The mean nearest-neighbour distance, density, Fermi velocity and density of states near the Fermi level of crystals that contain tellurium from calculation

The following table gives 7 crystals that contain tellurium together with their mean nearest-neighbour distance, density, Fermi velocity and density of states near the Fermi level, as obtained from PBEsol calculations run in CP2K.

| crystal | mean nearest-neighbour distance (Å) | density (g/cm³) | mean Fermi velocity (×10⁵ m/s) | DOS within 0.2 eV of the Fermi level (states/eV per atom) |
|---|---|---|---|---|
| HgPbTeSe (P4/mmm) | 2.9849 | 8.71 | 6.579 | 0.29 |
| YAgTeO (P3m1) | 2.3749 | 6.23 | 3.223 | 0.33 |
| PtGeTeSe (P4/mmm) | 2.7692 | 9.21 | 9.962 | 0.38 |
| InCoTeSe (P3m1) | 2.6164 | 7.11 | 4.226 | 0.44 |
| PdTe2 (CdI2 type) | 2.7285 | 8.06 | 6.651 | 0.50 |
| NbTe (NiAs type) | 2.8142 | 8.53 | 4.468 | 0.77 |
| YCoTeSe (P3m1) | 2.6166 | 7.17 | 2.890 | 0.78 |

PtGeTeSe stands out with the highest density in the table (9.21 g/cm³), while the lowest density belongs to YAgTeO (6.23 g/cm³). As a rule, though not without exceptions, the crystals whose density is higher also have a larger mean nearest-neighbour distance. Not every pair follows this pattern. Compare PtGeTeSe and HgPbTeSe: PtGeTeSe has the higher density, 9.21 g/cm³ to 8.71 g/cm³, and still its mean nearest-neighbour distance, 2.7692 Å, is smaller than the 2.9849 Å of HgPbTeSe.